## Results for crystals that contain yttrium: maximum atomic spin moments

Listed below are the maximum atomic spin moments of 11 crystals that contain yttrium, as calculated with r2SCAN using VASP. The structures used here were obtained from a previous relaxation with PBE+U. Mean atomic masses were obtained from the chemical formulas rather than from the calculations.

| crystal | max. spin moment of an atom (μB) | mean atomic mass (u) |
|---|---|---|
| YCoGe2O7 (Cmme) | 1.89 | 36.8 |
| YMn3CuO8 (P3m1) | 2.97 | 34.3 |
| YCoW2O8 (P2) | 2.59 | 53.6 |
| YMgCr3O8 (Cm) | 2.81 | 30.6 |
| NaYMn2O6 (Pmn2_1) | 2.87 | 31.8 |
| YZnCr3O8 (P3m1) | 2.51 | 33.7 |
| CaYFe4O7 (C2) | 3.69 | 35.7 |
| CsYV2O7 (Pmc2_1) | 0.00 | 39.6 |
| YMn4Cu3O12 (Im-3) | 3.35 | 34.6 |
| Y3Cr5GeO14 (P3) | 2.90 | 35.8 |
| YCr2SbO6 (C2/c) | 3.69 | 41.1 |

When the crystals are compared by mean atomic mass, no consistent trend in the maximum atomic spin moment is observed.